We calculated the density, volume per atom and formation energy of 10 crystals of space group R32 with PBE, using GPAW, and collected the results in the table below.

```
crystal,density (g/cm³),volume per atom (Å³),formation energy (eV/atom)
AlGaSe3,5.103,21.71,-0.5929
AlB2As3,3.660,20.67,0.3793
Ca2Si3B,2.586,18.75,-0.2561
Zn5Sn,6.654,18.53,0.0916
PtRu5,13.845,14.00,0.0139
CdSnO3,6.954,13.33,-1.3767
ZnSnO3,6.537,11.79,-1.4914
ScCrO3,4.424,10.88,-2.6954
MgSiO3,3.706,9.00,-2.5485
VCr2N3,6.587,8.28,-0.7025
```

In general, a larger volume per atom went together with a higher formation energy, although not in every case. One deviation concerned AlGaSe3 and Zn5Sn. Although AlGaSe3 had the larger volume per atom, with 21.71 Å³ against 18.53 Å³, its formation energy (-0.5929 eV/atom) was lower than that of Zn5Sn (0.0916 eV/atom). Grouping the crystals showed a mean volume per atom of 11.25 Å³ for the 4 that contain oxygen, against 16.99 Å³ for all others. Of the crystals listed, AlGaSe3 had the largest volume per atom (21.71 Å³) and VCr2N3 the smallest (8.28 Å³).